Crystals of two elements: elastic constant C12, Young's modulus and density

The table below lists the elastic constant C12, Young's modulus and density of 7 crystals of two elements, all calculated at the SevenNet-0 level with SevenNet.

| crystal | structure | C12 (GPa) | Young's modulus (GPa) | density (g/cm³) |
|---|---|---|---|---|
| MgO | zinc blende | 96.1 | 120 | 2.7 |
| Sn3N4 | P6_3/m | 91.2 | 78 | 5.6 |
| CdO | zinc blende | 81.9 | 51 | 6.3 |
| SmS | rock salt | 35.4 | 70 | 6.7 |
| PdSe2 | Pa-3 | 67.8 | 16 | 7.2 |
| HfPd5 | F-43m | 133.9 | 89 | 11.9 |
| Ta2Mo3 | I4/mmm | 216.9 | 118 | 12.9 |

On the whole, crystals with a higher elastic constant C12 also have a higher Young's modulus, though the tendency is not without exceptions. Compare CdO with SmS: the elastic constant C12 is higher for CdO (81.9 GPa, against 35.4 GPa), whereas the Young's modulus is lower (51 GPa, against 70 GPa).